Below are the density, density of states near the Fermi level and volume per atom of 10 crystals of two elements, obtained from r2SCAN+SOC calculations in the unnamed plane-wave code.

| crystal | density (g/cm³) | DOS within 0.2 eV of the Fermi level (states/eV per atom) | volume per atom (Å³) |
|---|---|---|---|
| Hf2S (P6_3/mmc) | 11.14 | 0.4 | 19.3 |
| V3Mo2 (R-3m) | 8.11 | 0.8 | 14.1 |
| V5Mo3 (P4/mmm) | 8.03 | 1.0 | 14.0 |
| Ga3Cu2 (P-3m1) | 7.48 | 0.4 | 14.9 |
| AgC6 (P6/mmm) | 3.07 | 0.1 | 13.9 |
| SrPd2 (cubic Laves) | 8.23 | 0.4 | 20.2 |
| TaSi2 (Cmcm) | 8.81 | 0.4 | 14.9 |
| Al3Cu2 (P-3m1) | 4.75 | 0.2 | 14.5 |
| Ti3C2 (P-3m1) | 4.61 | 0.7 | 12.1 |
| VN (rock salt) | 6.26 | 0.8 | 8.6 |

Crystals with a larger volume per atom tend to have a higher density as well. The trend does not hold for Ga3Cu2 relative to V3Mo2. The volume per atom is larger for Ga3Cu2 (14.9 Å³) than for V3Mo2 (14.1 Å³), while the density is lower for Ga3Cu2 (7.48 g/cm³) than for V3Mo2 (8.11 g/cm³). The relation used throughout is density = mean atomic mass / volume per atom, with mass in u and volume in Å³, and a factor of 1.6605 to obtain g/cm³. The volume per atom ranges from 8.6 Å³ for VN to 20.2 Å³ for SrPd2.